12 crystals that contain gallium with their elastic constant C12, density, Young's modulus and elastic constant C13, calculated with PBEsol in the unnamed code.

| crystal | structure | C12 (GPa) | density (g/cm³) | Young's modulus (GPa) | C13 (GPa) |
|---|---|---|---|---|---|
| YGaPt2 | P6_3/mmc | 144.49 | 12.48 | 129.82 | 97.7 |
| Ta2Ga3 | P4/m | 99.58 | 11.96 | 149.05 | 144.6 |
| Cr4AlGa | P4/nmm | 138.71 | 6.95 | 270.61 | 138.7 |
| AlGa3InN5 | R3m | 108.95 | 5.84 | 229.78 | 87.9 |
| Ga4GeSb2Se | I-42m | 39.92 | 5.36 | 76.97 | 38.5 |
| NaGaTe2 | I4/mcm | 27.10 | 5.22 | 27.47 | 10.6 |
| Sc2GaInO6 | P-6m2 | 168.22 | 5.16 | 173.48 | 123.0 |
| Al2Ga3BN6 | P3m1 | 129.14 | 4.95 | 319.66 | 93.5 |
| GaAlSb2 | R3m | 32.75 | 4.89 | 75.71 | 27.3 |
| GaInS3 | R3c | 79.38 | 4.70 | 66.63 | 49.3 |
| Ga5AsP3N | R3m | 63.07 | 4.68 | 118.17 | 45.4 |
| Al2GaIn2P5 | R3m | 50.01 | 3.79 | 102.19 | 42.3 |

Young's modulus is highest for Al2Ga3BN6 (319.66 GPa) and lowest for NaGaTe2 (27.47 GPa). Mostly, a crystal with a higher Young's modulus also has a higher elastic constant C12.

AlGa3InN5 and YGaPt2 go against this. AlGa3InN5 has the higher Young's modulus (229.78 GPa against 129.82 GPa) but a lower elastic constant C12 (108.95 GPa against 144.49 GPa). A further exception: although the Young's modulus of Al2Ga3BN6 (319.66 GPa) is higher than that of Sc2GaInO6 (173.48 GPa), the elastic constant C12 of Al2Ga3BN6 (129.14 GPa) is lower than that of Sc2GaInO6 (168.22 GPa). Averaged over the 3 crystals that contain nitrogen, Young's modulus is 222.54 GPa. The remaining crystals average 119.10 GPa.